### Results for films that contain tungsten: mean nearest-neighbour distance, work function and surface energy

The table covers 6 films that contain tungsten. Its columns give the mean nearest-neighbour distance, work function and surface energy. Every value comes from a calculation with PBE in VASP 6.6.1.

| crystal | crystal structure | film | mean nearest-neighbour distance (Å) | work function (eV) | surface energy (J/m²) |
|---|---|---|---|---|---|
| WSiC2(11-20) | R3m | 7.8 Å | 1.90 | 4.597 | 1.9 |
| WSi2(110) | I4/mmm | 6.9 Å | 2.54 | 4.326 | 2.3 |
| WSiGe(100) | I4mm | 6.6 Å | 2.59 | 4.845 | 2.3 |
| W2Mo(001) | Fmmm | 6.7 Å | 2.69 | 4.875 | 3.3 |
| NbW2(010) | Fmmm | 6.8 Å | 2.75 | 4.747 | 3.0 |
| HfWTe8(100) | P422 | 6.6 Å | 2.85 | 4.553 | 0.1 |

No clear trend links the mean nearest-neighbour distance to the work function in these crystals.